# Table of ionisation energy and electron affinity for a set of films with (11-20) faces

Calculations with r2SCAN+D4 in VASP have now been completed for 13 films with (11-20) faces, and the table presents the resulting ionisation energy and electron affinity. Structural relaxation had been carried out in advance with PBE, and the resulting geometries were used as given.

```
crystal,crystal structure,film,ionisation energy (eV),electron affinity (eV)
Si3C(11-20),P3m1,6.8 Å,4.85,4.52
Li2Ga2TeSe3(11-20),–,"8 Å, Te at the surface",5.94,4.35
LiGaSe2(11-20),–,"8 Å, Se at the surface",6.04,4.32
Cd5Se2S3(11-20),R-3m,4.0 Å,5.60,4.21
Al4SbAs2P(11-20),–,"8 Å, Sb at the surface",5.41,4.19
Al8BiSbAs4P2(11-20),–,"8 Å, Bi at the surface",5.24,4.07
Ga3Sb2As(11-20),P3m1,8.6 Å,4.89,3.99
HgCdSe2(11-20),P3m1,4.4 Å,5.95,3.93
Ga2InSb2As(11-20),P3m1,8.8 Å,4.92,3.93
GaInSb2(11-20),P3m1,4.5 Å,5.27,3.73
MgCd2Te3(11-20),P3m1,7.0 Å,5.68,3.53
Mg3ZnO4(11-20),P3m1,4.9 Å,5.60,2.82
LiCl(11-20),wurtzite,5.9 Å,7.79,1.19
```

The values of electron affinity and ionisation energy do not appear to be related in any systematic way here.